How crystals that contain tungsten compare in density of states near the Fermi level, degree of spin polarisation near the Fermi level and net spin moment per atom

What follows are the calculated density of states near the Fermi level, degree of spin polarisation near the Fermi level and net spin moment per atom of 8 crystals that contain tungsten. The method was PBE, and the program was VASP.

```json
[
  {"crystal": "Mn2AlW", "structure": "Heusler", "DOS within 0.2 eV of the Fermi level (states/eV per atom)": 0.743, "degree of spin polarisation (%)": 78, "net moment per atom (μB)": 0.246},
  {"crystal": "MnFeW2", "structure": "P4/mmm", "DOS within 0.2 eV of the Fermi level (states/eV per atom)": 1.107, "degree of spin polarisation (%)": 44, "net moment per atom (μB)": 0.566},
  {"crystal": "Co7W", "structure": "Pmm2", "DOS within 0.2 eV of the Fermi level (states/eV per atom)": 1.055, "degree of spin polarisation (%)": 35, "net moment per atom (μB)": 1.084},
  {"crystal": "CoWGe", "structure": "P-62m", "DOS within 0.2 eV of the Fermi level (states/eV per atom)": 1.024, "degree of spin polarisation (%)": 24, "net moment per atom (μB)": 0.332},
  {"crystal": "Co2W", "structure": "cubic Laves", "DOS within 0.2 eV of the Fermi level (states/eV per atom)": 1.679, "degree of spin polarisation (%)": 15, "net moment per atom (μB)": 0.257},
  {"crystal": "TiNiCuW", "structure": "F-43m", "DOS within 0.2 eV of the Fermi level (states/eV per atom)": 1.310, "degree of spin polarisation (%)": 10, "net moment per atom (μB)": 0.142},
  {"crystal": "NbCo3Rh3W", "structure": "P-4m2", "DOS within 0.2 eV of the Fermi level (states/eV per atom)": 0.824, "degree of spin polarisation (%)": 9, "net moment per atom (μB)": 0.087},
  {"crystal": "CrW3N4", "structure": "P3m1", "DOS within 0.2 eV of the Fermi level (states/eV per atom)": 0.535, "degree of spin polarisation (%)": 9, "net moment per atom (μB)": 0.238}
]
```

Co7W has the largest net spin moment per atom in the table. The smallest belongs to NbCo3Rh3W. As a rule, the net spin moment per atom is larger where the degree of spin polarisation near the Fermi level is higher. Compare Mn2AlW with Co7W. The degree of spin polarisation near the Fermi level is 78 % for Mn2AlW and 35 % for Co7W. The net spin moment per atom is 0.246 μB for Mn2AlW and 1.084 μB for Co7W. So Mn2AlW has the higher degree of spin polarisation near the Fermi level but the smaller net spin moment per atom.